# Calculated formation energies of crystals that contain nitrogen

Below are formation energies for 14 crystals that contain nitrogen, as obtained from calculations with r2SCAN in VASP. Unlike the other columns, the mean atomic mass does not come from the calculations but from the formula.

| crystal | structure | mean atomic mass (u) | formation energy (eV/atom) |
|---|---|---|---|
| TaVCN | P-6 | 64.48 | -0.699 |
| ZrHf6C4N3 | R3m | 89.44 | -1.558 |
| HfNbN2 | C2 | 74.85 | -1.623 |
| Zr3HfNb4N8 | P-6m2 | 58.49 | -1.618 |
| W3Mo5N8 | Cm | 71.46 | -0.457 |
| HfMoN2 | C2/m | 75.61 | -1.241 |
| YInN2 | C2/m | 57.94 | -0.986 |
| In4SbP2N | Pmm2 | 82.12 | -0.148 |
| CuSeCN | P6_3mc | 42.13 | 0.213 |
| Ti5C2N3 | R-3m | 30.54 | -1.637 |
| YAl3N4 | Pmmm | 28.23 | -1.329 |
| CaCN2 | R-3m | 20.03 | -1.080 |
| Ta4N5 | I4/m | 88.20 | -1.284 |
| Hf4CN3 | C2/c | 96.00 | -1.838 |

Formation energy and mean atomic mass show no consistent connection in these data. Of the crystals listed, 5 contain hafnium. Their mean formation energy is -1.576 eV/atom, against -0.823 eV/atom for the others. The formation energy ranges from -1.838 eV/atom for Hf4CN3 to 0.213 eV/atom for CuSeCN. HfNbN2 and Ti5C2N3 have nearly the same formation energy (-1.623 eV/atom and -1.637 eV/atom) but clearly different mean atomic masses (74.85 u and 30.54 u).